# Results for crystals of space group R3 that contain nitrogen: band gap and volume per atom

For this sheet I ran PBEsol calculations in VASP on 11 crystals of space group R3 that contain nitrogen. The table gives the resulting band gap and volume per atom. I did not calculate the mean atomic mass. It is fixed by the chemical formula alone.

```
crystal,band gap (eV),mean atomic mass (u),volume per atom (Å³)
Zr3Sn3N8,1.08,52.99,15.3
TaNb5N6,0.00,60.79,12.9
Sc3Al2GaN6,2.82,28.55,12.4
Ga3AsN2,0.00,52.02,14.6
Zr3Ge3N8,2.22,43.12,12.5
AlGa7As6N2,0.00,62.04,17.9
AlIn2N3,0.62,49.77,13.7
Sc3GaIn2N6,1.59,43.19,14.0
Zr3Si3N8,2.42,33.57,11.7
Ge4P7N,0.00,43.45,16.3
Ta5NbN6,0.00,90.14,12.8
```

- Down the group, the band gap drops at every step: Zr3Si3N8 2.42 eV, Zr3Ge3N8 2.22 eV, Zr3Sn3N8 1.08 eV.
- Crystals with a higher mean atomic mass mostly have a smaller band gap.
- I note an exception in Zr3Sn3N8 and Ge4P7N: Zr3Sn3N8 has the higher mean atomic mass (52.99 u, against 43.45 u for Ge4P7N), while its band gap of 1.08 eV is larger than the 0.00 eV of Ge4P7N.
- Although Zr3Ge3N8 and Ge4P7N have nearly equal mean atomic masses, 43.12 u and 43.45 u, their band gaps of 2.22 eV and 0.00 eV are clearly different.